**Crystals of space group Cm compared by volume per atom, formation energy, effective electron mass and density**

The table lists the volume per atom, formation energy, effective electron mass and density of 9 crystals of space group Cm, all calculated with PBEsol in the unnamed code.

| crystal | volume per atom (Å³) | formation energy (eV/atom) | electron mass (mₑ) | density (g/cm³) |
|---|---|---|---|---|
| LuAlGa2O6 | 11.8 | -2.53 | 0.32 | 6.2 |
| AlGa3O6 | 10.2 | -2.22 | 0.27 | 5.4 |
| AlIn3O6 | 12.1 | -1.86 | 0.19 | 6.4 |
| Sc2Al3BN6 | 11.2 | -1.30 | 1.78 | 3.3 |
| ScAl2In3N6 | 13.5 | -0.69 | 0.17 | 5.4 |
| MgZnHgTe3 | 31.8 | -0.43 | 0.07 | 5.9 |
| ZnHgPb2S4 | 25.1 | -0.43 | 0.22 | 6.7 |
| AlGaIn3N5 | 13.5 | -0.36 | 0.07 | 6.3 |
| Al5InSbAs4P | 24.1 | -0.34 | 0.15 | 4.0 |

Where the formation energy is higher, the effective electron mass tends to be smaller. The tendency fails for Sc2Al3BN6 against AlGa3O6: the formation energy of Sc2Al3BN6 is higher (-1.30 eV/atom versus -2.22 eV/atom), and still its effective electron mass is larger (1.78 mₑ versus 0.27 mₑ). If we take the 3 crystals that contain nitrogen, their effective electron mass averages 0.67 mₑ. The rest average 0.20 mₑ.